### The density and volume per atom of crystals that contain platinum, as calculated

For 7 crystals that contain platinum, the density and volume per atom were calculated with PBE, using VASP, and are collected in the following table. The mean atomic mass in the table was not calculated but follows from the formula of each crystal.

| crystal | mean atomic mass (u) | density (g/cm³) | volume per atom (Å³) |
|---|---|---|---|
| Ni2Pt (P6_3/mmc) | 104.16 | 13.46 | 12.85 |
| Al4NiPt3 (Cm) | 93.98 | 11.00 | 14.19 |
| Al3Pt2 (P-3m1) | 94.22 | 9.61 | 16.29 |
| Pt2Ge (antifluorite) | 154.26 | 15.06 | 17.01 |
| PtW5Te (P4/nmm) | 177.41 | 16.43 | 17.93 |
| HfPt (CsCl type) | 186.79 | 16.81 | 18.45 |
| PtBr2 (P4/mmm) | 118.30 | 8.00 | 24.57 |

Where the volume per atom is larger, the mean atomic mass is mostly higher too. An exception is seen with PtBr2 and PtW5Te: PtBr2 has the larger volume per atom (24.57 Å³ against 17.93 Å³), yet its mean atomic mass (118.30 u) is lower than that of PtW5Te (177.41 u).

As is usual for PBE, the volumes are expected to be slightly larger than measured, and the densities accordingly slightly too low.